## Calculated formation energy and volume per atom of crystals of three elements

Listed here are 14 crystals of three elements together with their formation energy and volume per atom, which were computed with AM05 using VASP.

| crystal | formation energy (eV/atom) | volume per atom (Å³) |
|---|---|---|
| ThRu2Pb2 (I4/mmm) | 0.1823 | 22.1 |
| TiTaNb2 (P4mm) | 0.0357 | 17.3 |
| AlNiCu (P3m1) | -0.1442 | 12.0 |
| GaAuTe2 (I-42d) | -0.2041 | 29.7 |
| Ge4Se3S (Pm-3m) | -0.2110 | 21.0 |
| Ge3SnS4 (C2/m) | -0.2383 | 20.3 |
| Ga2GeS (I-42d) | -0.2744 | 22.0 |
| AlGa4P5 (I-4m2) | -0.4327 | 20.2 |
| Li6SbAs (Amm2) | -0.6271 | 17.8 |
| ScIrSi3 (I4mm) | -0.6961 | 16.0 |
| ZrRuAs (P-62m) | -0.9154 | 16.0 |
| LaIrSi3 (I4mm) | -0.9308 | 17.7 |
| ThGeTe (I4/mmm) | -1.0133 | 26.2 |
| ZrRuP (P-62m) | -1.2033 | 14.8 |

The volume per atom and the formation energy show no clear relation to each other in this table.